### Crystals that contain germanium: band gap and effective electron mass

Using CP2K with PBE, the band gap and effective electron mass of 10 crystals that contain germanium were calculated, and they are listed in the following table. The crystal structures had been relaxed with PBEsol before these calculations. The column for mean atomic mass follows from the formula of each crystal and does not depend on the calculations.

```
crystal             band gap (eV)  electron mass (mₑ)  mean atomic mass (u)
Ge2SnN4 (Cc)                 0.97               0.166                 45.71
Ge5SnN8 (R-3m)               1.38               0.171                 42.42
HfSiGe4Sn2O16 (P1)           3.06               0.584                 41.27
HfSiGe2O8 (I-4)              1.82               0.325                 39.99
Zr3GeO8 (P-4m2)              1.07               0.352                 39.52
MgZnGe2O6 (R3)               2.93               0.276                 33.09
CdGeH2O4 (Pm)                1.34               0.252                 31.38
Si2GeSnO8 (Pm)               2.17               0.315                 31.29
Si3Ge3N8 (C2)                3.05               0.394                 29.59
ZrSi2GeO8 (P1)               4.58               0.742                 29.00
```

The effective electron mass ranges from 0.166 mₑ for Ge2SnN4 to 0.742 mₑ for ZrSi2GeO8. Crystals with a larger effective electron mass mostly have a larger band gap as well. Zr3GeO8 and MgZnGe2O6 break the pattern. The effective electron mass is 0.352 mₑ for Zr3GeO8 and 0.276 mₑ for MgZnGe2O6, yet the band gap of Zr3GeO8, 1.07 eV, is smaller than the 2.93 eV of MgZnGe2O6. On average, the effective electron mass is 0.472 mₑ for the 5 crystals that contain silicon and 0.243 mₑ for the rest.